## Results for films with (001) faces: surface energy and mean nearest-neighbour distance

The table lists surface energy and mean nearest-neighbour distance for 17 films with (001) faces, calculated with MACE-MPA-0 in MACE.

```
crystal        crystal structure    film  surface energy (J/m²)  mean nearest-neighbour distance (Å)
W2Mo(001)                   Fmmm  13.5 Å                   3.18                                2.720
Ir(001)                      fcc  15.3 Å                   2.85                                2.684
W3Si4Ge2(001)               C2/m  18.0 Å                   2.53                                2.571
CoRu(001)                   Cmcm   7.8 Å                   2.53                                2.412
W2MoSi6(001)                Fmmm  20.4 Å                   1.95                                2.568
ScHf4N5(001)                I4/m   6.8 Å                   1.47                                2.216
Cu(001)                      fcc   7.1 Å                   1.41                                2.542
ZrN(001)               rock salt   9.2 Å                   1.38                                2.231
CoNiSiGe(001)             P2_1/m  17.5 Å                   1.38                                2.307
YNi(001)                    Pnma   8.1 Å                   1.20                                2.641
HfTiO4(001)                 P2/c   5.1 Å                   1.05                                1.938
Ti3O5(001)                  Cmcm  14.9 Å                   0.85                                1.915
BaSi(001)                   Cmcm   8.2 Å                   0.47                                2.856
LaSe(001)              rock salt  18.3 Å                   0.46                                2.996
TiCu4S4(001)               I-42m  20.9 Å                   0.29                                2.314
KI(001)                rock salt  18.0 Å                   0.09                                3.575
CO2(001)                P4_12_12   8.5 Å                  -0.42                                1.333
```

The surface energy ranges from -0.42 J/m² for CO2(001) to 3.18 J/m² for W2Mo(001). No clear relation between surface energy and mean nearest-neighbour distance is seen in this table. The 3 crystals that contain tungsten have a mean surface energy of 2.55 J/m². For the others the mean is 1.07 J/m².